### Crystals that contain silicon, computed density and volume per atom

Calculations with RPBE in VASP 6.6.1 were carried out for 15 crystals that contain silicon. The table gives the resulting density and volume per atom. The mean atomic mass is derived from the formula alone and does not come from the calculations.

```
crystal       structure  mean atomic mass (u)  density (g/cm³)  volume per atom (Å³)
SiO2             rutile                 20.03              4.1                  8.19
SiC         zinc blende                 20.05              3.1                 10.63
SiC              P6_3mc                 20.05              3.1                 10.63
RuSi          CsCl type                 64.58              8.4                 12.80
WSi2             P6_222                 80.00              9.6                 13.77
WSi2             I4/mmm                 80.00              9.6                 13.82
TiSi2              Immm                 34.68              4.0                 14.41
TaSi2            P6_422                 79.04              8.8                 14.84
SiO2           P4_12_12                 20.03              2.1                 15.74
HfIn4SiO6            C2                 63.49              6.5                 16.22
SiO2             I4/mmm                 20.03              1.8                 18.04
LaRuSi3            I4mm                 64.85              5.8                 18.50
LaIrSi3            I4mm                 83.08              7.4                 18.55
YSi2             P6/mmm                 48.36              4.1                 19.62
Mg2Si      antifluorite                 25.56              1.9                 21.96
```

A higher mean atomic mass generally goes together with a higher density in this table. Mg2Si and SiO2 (rutile) run against this tendency. Mg2Si has the higher mean atomic mass of the two (25.56 u against 20.03 u), yet its density is lower (1.9 g/cm³ against 4.1 g/cm³). The volume per atom of Mg2Si is 21.96 Å³, whereas that of SiO2 (rutile) is 8.19 Å³. This difference accounts for Mg2Si being the less dense crystal, even though its atoms are heavier.